This table covers 16 crystals that contain rubidium. For each, the shear modulus, elastic constant C44 and elastic constant C12 were computed with SevenNet-l3i5. SevenNet 0.13.0 was used.

```
crystal            structure  shear modulus (GPa)  C44 (GPa)  C12 (GPa)
Cs2RbI3               I4/mmm                 2.51        0.8       9.86
CsRbClF                 P4mm                 3.83        1.0      11.37
Cs2RbCl3              I4/mmm                 3.62        1.3      11.76
RbPbBr3     cubic perovskite                 7.17        3.4       6.58
CsRbHfCl6              F-43m                 3.84        4.7       7.77
Rb3As5O9                P31m                 5.89        4.7      11.84
CsRbTiCl6              F-43m                 4.10        5.2       7.64
CsRbSnCl6              F-43m                 4.40        5.4       7.31
CsRbGeF6                P3m1                 7.50        6.1      13.48
Rb2KCrF6               Fm-3m                13.00        6.9      14.35
RbLaSn2S6             P4/mmm                22.74       16.4      40.90
RbAlSiO4                P6_3                39.38       34.0      28.11
Rb2Zr2O5              P4/mmm                36.39       35.5     129.35
RbLaRu2O6             P4/mmm                63.73       61.6      93.63
RbLaZr2O6             P4/mmm                79.55       63.5      73.19
Rb3Ta2NbO9             P-3m1               112.85      131.7      97.62
```

On the whole, the shear modulus is higher in crystals whose elastic constant C44 is higher. The trend is not without exceptions. One exception is CsRbTiCl6 compared with RbPbBr3: CsRbTiCl6 has the higher elastic constant C44 of the two (5.2 GPa against 3.4 GPa), yet its shear modulus is lower (4.10 GPa against 7.17 GPa). Averaged over the 6 crystals that contain oxygen, the shear modulus is 56.30 GPa. Averaged over the others, it is 7.27 GPa.